Calculated values of band gaps for crystals that contain silver

We calculated the band gaps of 11 crystals that contain silver with evGW0@r2SCAN, running VASP, and the values are set out in the table below. All structures used here had first been relaxed with HSE06. The mean atomic mass was derived from the formula of each crystal rather than from the calculations.

```
crystal              mean atomic mass (u)  band gap (eV)
Ag2GeS3 (Cmc2_1)                       64          1.823
Mg2GaAgS4 (I-42m)                      44          3.690
Mg2InAgS4 (I-42m)                      50          3.174
GaInAg2TeSe3 (P1)                      96          1.028
CdAg2SnTe3S (Cc)                      108          0.329
AgInTe2 (I-42d)                       119          0.910
CdAg2SnTe3S (P1)                      108          0.652
Ga2Ag2TeSe3 (C2)                       90          1.320
Mg4GaInAg2S8 (Amm2)                    47          3.471
AlAgS2 (I-42d)                         50          3.409
InAgSe2 (I-42d)                        95          0.718
```

Crystals with a larger band gap tended to have a lower mean atomic mass. This did not hold for AgInTe2 and CdAg2SnTe3S (Cc). The band gap of AgInTe2 was larger (0.910 eV against 0.329 eV), while its mean atomic mass was higher (119 u against 108 u). Among the crystals of the table, Mg2GaAgS4 had the largest band gap, at 3.690 eV, and CdAg2SnTe3S (Cc) the smallest, at 0.329 eV. The 3 crystals that contain magnesium had a mean band gap of 3.445 eV, the others one of 1.274 eV.